## Crystals that contain selenium: effective electron mass and band gap

For 9 crystals that contain selenium, we calculated effective electron mass and band gap with mBJ, using VASP 6.6.1. The results are given in the following table. Structural relaxation had been done separately, with r2SCAN+D3(BJ), prior to the calculations reported here.

| crystal | structure | electron mass (mₑ) | band gap (eV) |
|---|---|---|---|
| Th2Se3S3 | Pm | 0.68 | 2.200 |
| ThSe3 | P2_1/m | 0.50 | 1.757 |
| Se2C | Pnma | 1.43 | 2.447 |
| In2Se2S | P-3m1 | 0.35 | 0.995 |
| In8Te2Se3S3 | Cm | 0.19 | 1.254 |
| Al4Se3S | P3m1 | 0.69 | 1.974 |
| InSbSe3 | R3m | 0.21 | 0.865 |
| Hg2SeS | P2_1/m | 0.59 | 1.878 |
| Al8Te2Se3S3 | Cm | 0.55 | 1.897 |

- The band gap and the effective electron mass tend to rise together: a larger band gap usually comes with a larger effective electron mass.
- Not every pair follows the rule. For Th2Se3S3 the band gap is 2.200 eV and for Al4Se3S it is 1.974 eV, yet the effective electron mass of Th2Se3S3 (0.68 mₑ) is smaller than that of Al4Se3S (0.69 mₑ).
- The band gap ranges from 0.865 eV for InSbSe3 to 2.447 eV for Se2C.